Calculated maximum gap near the Fermi level and distance to the site's neighbours of point defects in crystals that contain yttrium

For 13 point defects in crystals that contain yttrium, the maximum gap near the Fermi level and distance to the site's neighbours were calculated with PBEsol in GPAW, and the results are collected in the following table.

```
crystal,crystal structure,defect,max. gap near the Fermi level (eV),mean distance to neighbours (Å)
YVO4,I4_1/amd,"Ti-doped, cell of 36 atoms",2.85,1.802
YNbO4,P2/c,"Mo-doped, cell of 24 atoms",2.44,1.885
YF3,ReO3 type,"In-doped, cell of 32 atoms",6.04,2.102
LuYTa2O8,C2,12.5% F,3.37,2.113
YAlO3,R-3c,25% Cd,4.25,2.189
LaYAl2O6,R32,"Pb-doped, cell of 40 atoms",2.09,2.220
Y2ScInN4,R-3m,"Hf-doped, cell of 32 atoms",0.71,2.271
Y2Ti2O7,Fd-3m,"S-doped, cell of 44 atoms",3.03,2.499
NaLiY2S4,C2/m,25% Hf,1.68,2.582
YInSe2S,–,"14.3% Ca, sheet",1.55,2.663
LiYSe2,R-3m,14.3% Zr,1.17,2.721
Y2PF3,Cmmm,"Si-doped, cell of 24 atoms",0.54,2.833
NaYS2,R-3m,25% Cd,1.59,2.847
```

As a rule, though not without exceptions, the crystals with the larger distances to the site's neighbours are those with the smaller maximum gaps near the Fermi level. An exception is provided by YAlO3 with 25% Cd and Ti-doped YVO4. The distance to the site's neighbours is larger for YAlO3 with 25% Cd, at 2.189 Å compared with 1.802 Å, yet the maximum gap near the Fermi level of YAlO3 with 25% Cd is larger, at 4.25 eV compared with 2.85 eV. The values of the distance to the site's neighbours extend from 1.802 Å, obtained for Ti-doped YVO4, up to 2.847 Å, obtained for NaYS2 with 25% Cd.